For 8 crystals that contain tellurium, the minimum direct gaps were calculated with r2SCAN0 using VASP. The results are given in the table. Prior to these calculations, the crystal structures were relaxed with PBEsol. The column of mean atomic masses follows from the formulas and requires no calculation of the crystals.

```
crystal	mean atomic mass (u)	minimum direct gap (eV)
Mg2HgTe2S (P3m1)	89.41	2.37
MgTe (wurtzite)	75.95	4.37
Cd3HgTe4 (R3m)	131.03	1.71
Pb4TeSeS2 (Cmmm)	137.44	1.30
AlAuTeS (I2_12_12_1)	95.90	2.01
Cd2HgTe2S (P3m1)	118.78	1.56
MgZnTe2 (P-4m2)	86.22	3.50
MgCdTe2 (P3m1)	97.98	3.15
```

With some exceptions, the crystals with a larger minimum direct gap are those with a lower mean atomic mass. Although the minimum direct gap of Cd3HgTe4 (1.71 eV) is larger than that of Cd2HgTe2S (1.56 eV), the mean atomic mass of Cd3HgTe4 (131.03 u) is higher than that of Cd2HgTe2S (118.78 u). The minimum direct gap ranges from 1.30 eV for Pb4TeSeS2 to 4.37 eV for MgTe.